The table below lists the surface energy, ionisation energy, minimum direct gap and mean nearest-neighbour distance of 10 films that contain phosphorus, calculated with PBE in VASP.

```
crystal	crystal structure	film	surface energy (J/m²)	ionisation energy (eV)	minimum direct gap (eV)	mean nearest-neighbour distance (Å)
AlGa4P5(100)	Imm2	3.9 Å	0.60	5.7	2.00	2.30
Al2GaAs2P(010)	Imm2	18.0 Å	0.74	5.3	1.60	2.41
Ga2SbP(100)	Pmn2_1	8.3 Å	0.38	5.1	1.58	2.43
GaIn2P3(100)	I-4m2	8.2 Å	0.60	5.2	1.24	2.47
In5AsP4(100)	I-4m2	6.4 Å	0.59	5.1	1.05	2.58
AlIn4As4P(11-20)	R3m	8.6 Å	0.48	5.1	1.03	2.57
AlGa2SbP2(100)	I-4m2	8.1 Å	0.60	4.7	0.81	2.42
In2SbP(11-20)	R3m	6.7 Å	0.41	4.9	0.67	2.64
GaInAsP(100)	Pmn2_1	6.2 Å	0.60	5.2	0.62	2.44
RuP4(001)	P-1	11.7 Å	1.40	5.0	0.31	2.23
```

The minimum direct gap tends to be larger where the ionisation energy is higher, although the trend is not strict. An exception is GaInAsP(100): its ionisation energy (5.2 eV) is higher than that of Ga2SbP(100) (5.1 eV), yet its minimum direct gap (0.62 eV) is smaller than that of Ga2SbP(100) (1.58 eV). Another departure concerns RuP4(001), whose ionisation energy of 5.0 eV exceeds the 4.7 eV of AlGa2SbP2(100), while its minimum direct gap of 0.31 eV is smaller than the 0.81 eV obtained for AlGa2SbP2(100). The mean minimum direct gap is 1.31 eV for the 6 crystals that contain gallium and 0.77 eV for the rest of the set. Among the crystals considered, AlGa4P5(100) has the largest minimum direct gap (2.00 eV) and RuP4(001) the smallest (0.31 eV).